## Crystals of three elements: computed shear modulus, elastic constant C13 and minimum optical phonon frequency

Below you find the shear modulus, elastic constant C13 and minimum optical phonon frequency for 10 crystals of three elements. The numbers are calculated values. We used MACE-MPA-0 in MACE 0.3.16.

\begin{tabular}{lrrr}
\hline
crystal & shear modulus (GPa) & C13 (GPa) & min. optical phonon at Γ (cm⁻¹) \\
\hline
Ta3Nb5N8 (P3m1) & 173 & 243 & 48.4 \\
MnNi9Pt2 (P4/mmm) & 93 & 162 & 80.9 \\
MnFePt6 (P4/mmm) & 91 & 192 & 79.2 \\
MnFe2Ni (P3m1) & 73 & 48 & 80.0 \\
Zr7Pb2O16 (R-3) & 71 & 130 & 38.6 \\
TiNb2Ru3 (P4/mmm) & 65 & 166 & 58.1 \\
Ti2Co3Si4 (P-3m1) & 53 & 119 & 98.3 \\
MgGa2P2 (R-3m) & 35 & 40 & 72.1 \\
Fe5CuSe6 (R-3) & 30 & 30 & 33.4 \\
VHI (P6\_3/mmc) & 6 & 9 & -195.6 \\
\hline
\end{tabular}

Ta3Nb5N8 has the highest elastic constant C13 in the table, at 243 GPa. VHI has the lowest elastic constant C13, at 9 GPa. Crystals with a higher shear modulus tend to have a higher elastic constant C13 as well. MnFe2Ni and TiNb2Ru3 break the pattern. MnFe2Ni has the higher shear modulus, at 73 GPa against 65 GPa. Its elastic constant C13, 48 GPa, is lower than the 166 GPa of TiNb2Ru3. In the phonon table, watch for negative numbers. Each one stands for an imaginary frequency. If any appear, the structure is not stable in this form.